Table of band gaps for crystals that contain silver

This section reports the band gaps of 13 crystals that contain silver. The values were calculated with VASP, using HSE03. Prior to these calculations, the structures had been relaxed using r2SCAN. The mean atomic mass listed for each crystal is fixed by its formula rather than computed.

```
crystal               band gap (eV)  mean atomic mass (u)
LiAgCl2 (R-3m)                 3.82                  46.4
AgSbO3 (R-3c)                  0.74                  55.5
Na3Ag5Se4 (P-43m)              0.47                  77.0
AgI (zinc blende)              2.28                 117.4
Ag2PbO2 (C2/c)                 2.04                  91.0
Ag2Se (antifluorite)           0.00                  98.2
CrAgS2 (R3m)                   1.52                  56.0
KAg3Se2 (C2/m)                 0.61                  86.8
TaAg (CsCl type)               0.00                 144.4
TaAgO3 (R-3c)                  3.06                  67.4
Ag2PdO2 (Immm)                 0.90                  70.8
Li2AgBi (F-43m)                0.00                  82.7
AgNO3 (R-3c)                   0.00                  34.0
```

Within this set, the band gap cannot be inferred from the mean atomic mass in any clear way.